# Sheets that contain tin compared by density of states near the Fermi level and work function

This entry covers 8 sheets that contain tin. Their density of states near the Fermi level and work function were calculated with PBE, using VASP. The geometries used here come from an earlier relaxation with PBEsol.

| crystal | DOS within 0.2 eV of the Fermi level (states/eV per atom) | work function (eV) |
|---|---|---|
| MoSnSe4 | 0.59 | 5.137 |
| GeSnTe4 | 0.58 | 4.916 |
| TiVSnS6 | 0.46 | 5.812 |
| VSnS4 | 0.44 | 5.921 |
| ZrTiSnTe6 | 0.43 | 5.014 |
| WSnSe4 | 0.43 | 5.093 |
| Nb2SnS6 | 0.21 | 5.495 |
| ZrSnSe4 | 0.20 | 5.780 |

The work function is largest for VSnS4, with 5.921 eV. It is smallest for GeSnTe4, with 4.916 eV. These data show no clear trend of work function with density of states near the Fermi level.